Results for point defects in crystals that contain arsenic: density of states near the Fermi level and maximum shift of a host atom

Listed below are the density of states near the Fermi level and maximum shift of a host atom of 18 point defects in crystals that contain arsenic, as calculated with PBE in VASP.

| crystal | crystal structure | defect | DOS within 0.4 eV of the Fermi level (states/eV per atom) | max. shift of a host atom (Å) |
|---|---|---|---|---|
| Ga2AsN | P3m1 | N vacancy, cell of 35 atoms | 0.164 | 1.618 |
| CuAgAs2S2 | Pmn2_1 | Cu-on-S antisite (next to 3 Ag and 1 As), cell of 24 atoms | 0.176 | 0.595 |
| AlGaAsN | P3m1 | Ga vacancy (4-fold site), cell of 31 atoms | 0.140 | 0.403 |
| MnPdAs | P-62m | As vacancy (next to 3 Mn and 6 Pd), cell of 26 atoms | 0.513 | 0.391 |
| In2BAs3 | P3m1 | In interstitial, +3% biaxial strain in the (0001) plane, cell of 25 atoms | 0.180 | 0.387 |
| CaAl2InAs | P3m1 | As-on-Ca antisite, cell of 30 atoms | 0.405 | 0.268 |
| Hg2AsI | R3m | Hg-on-I antisite, cell of 28 atoms | 0.212 | 0.262 |
| WMoAsP3 | Cm | W vacancy, cell of 35 atoms | 0.345 | 0.250 |
| Al3As3N8 | Pm | H interstitial, cell of 29 atoms | 0.080 | 0.196 |
| In2SbAs | R-3m | As-on-Sb antisite, cell of 28 atoms | 0.534 | 0.156 |
| InBSbAs | P3m1 | Sb-on-As antisite, cell of 36 atoms | 0.112 | 0.147 |
| Ga3Sb2As | P3m1 | Ga interstitial, cell of 25 atoms | 0.125 | 0.141 |
| AlGa3AsN3 | P3m1 | Ga-on-As antisite, cell of 32 atoms | 0.112 | 0.137 |
| Ga2SbAs | R3m | As-on-Sb antisite, cell of 28 atoms | 0.043 | 0.137 |
| Zr5Bi3As | P6_3/mcm | Zr vacancy (8-fold site), cell of 35 atoms | 0.597 | 0.133 |
| GaInBAs3 | P3m1 | In-on-Ga antisite, cell of 24 atoms | 0.072 | 0.118 |
| NiAs2 | Pa-3 | Ni vacancy, cell of 23 atoms | 0.432 | 0.075 |
| GaInAsN | R3m | As-on-Ga antisite, cell of 28 atoms | 0.152 | 0.065 |

Looking at the maximum shift of a host atom column, the values range from 0.065 Å for the As-on-Ga antisite in GaInAsN up to 1.618 Å for the N vacancy in Ga2AsN. There is no clear connection between the maximum shift of a host atom and the density of states near the Fermi level of these crystals. The maximum shift of a host atom is almost equal for the As vacancy in MnPdAs (0.391 Å) and the In interstitial in In2BAs3 (0.387 Å). Their density of states near the Fermi level differs clearly, with 0.513 states/eV per atom against 0.180 states/eV per atom.